# Calculated density, volume per atom and formation energy of crystals of four elements

Listed below are 8 crystals of four elements with their density, volume per atom and formation energy. All values were computed with PBEsol using VASP 6.6.1.

```
crystal      structure  density (g/cm³)  volume per atom (Å³)  formation energy (eV/atom)
Rb2Al2As2O7       Imm2             3.47                17.924                      -2.174
Ti4V2CN          P-3m1             5.23                12.675                      -0.628
LaAl2GaO6           R3             5.73                10.387                      -2.853
LiNb2AgO6           R3             5.76                11.436                      -2.290
Sr4Bi3Sb4P        I4mm             6.21                33.320                      -0.482
LaLu2YB16           Pm             6.21                10.032                      -0.588
TiWSi2Ge2         F222             8.34                14.382                      -0.345
Mn2Fe2Ni3Pd       P4mm             8.80                11.890                       0.029
```

Crystals with a higher density tend to have a higher formation energy as well. LaAl2GaO6 and Rb2Al2As2O7 depart from this. LaAl2GaO6 has the higher density (5.73 g/cm³ against 3.47 g/cm³), yet its formation energy is lower (-2.853 eV/atom against -2.174 eV/atom). The same holds for LiNb2AgO6 relative to Ti4V2CN. At 5.76 g/cm³, its density is higher than the 5.23 g/cm³ of Ti4V2CN, yet its formation energy, -2.290 eV/atom, is lower than the -0.628 eV/atom of Ti4V2CN. The density ranges from 3.47 g/cm³ for Rb2Al2As2O7 to 8.80 g/cm³ for Mn2Fe2Ni3Pd. Crystals that contain oxygen, 3 in number, show a mean density of 4.99 g/cm³, while the others show 6.96 g/cm³. These calculations leave open whether every crystal listed can be made. Some are known only on paper.